The table below lists the outward shift of the neighbours, gap between filled and empty levels, maximum shift of a host atom and defect formation energy of 9 oxygen vacancies in crystals that contain oxygen, all calculated with rev-vdW-DF2 in VASP.

```
crystal,crystal structure,defect,mean outward shift of neighbours (Å),gap between filled and empty levels (eV),max. shift of a host atom (Å),defect formation energy (eV)
MgSnO2,Pm,"O vacancy (site 5 of 6), cell of 23 atoms",0.001,0.00,0.5,5.258
AlCoBi2O6,Pmm2,"O vacancy (next to 2 Al), cell of 29 atoms",0.236,0.07,1.0,2.757
PbO,P4/nmm,"O vacancy, cell of 31 atoms",-0.058,0.08,0.1,3.657
NiH2O2,P-3m1,"O vacancy, cell of 44 atoms",-1.054,0.49,1.1,3.336
MgPb3O4,P4mm,"O vacancy (4-fold site), cell of 31 atoms",-0.067,0.53,0.1,3.626
MgSn3O4,I4mm,"O vacancy, cell of 31 atoms",-0.011,0.54,0.2,4.533
MnH2O2,C2/m,"O vacancy, cell of 29 atoms",-1.085,1.18,1.1,3.521
Hg2SO4,P2/c,"O vacancy (site 1 of 2), cell of 27 atoms",-0.317,2.04,1.2,2.361
AlHO2,Cmc2_1,"O vacancy (4-fold site), cell of 31 atoms",-0.030,3.37,0.1,7.256
```

As a rule, though not a strict one, the maximum shift of a host atom decreases as the defect formation energy increases. Compare the O vacancy in MgSnO2 and the O vacancy in MgPb3O4. The O vacancy in MgSnO2 has the higher defect formation energy, 5.258 eV against 3.626 eV, yet the maximum shift of a host atom of the O vacancy in MgSnO2, at 0.5 Å, is larger than the 0.1 Å of the O vacancy in MgPb3O4. At the top end of the defect formation energy values sits the O vacancy in AlHO2 with 7.256 eV. At the bottom end is the O vacancy in Hg2SO4 with 2.361 eV.

Each defect is neutral, and its energy is defined for atoms exchanged with the pure elements.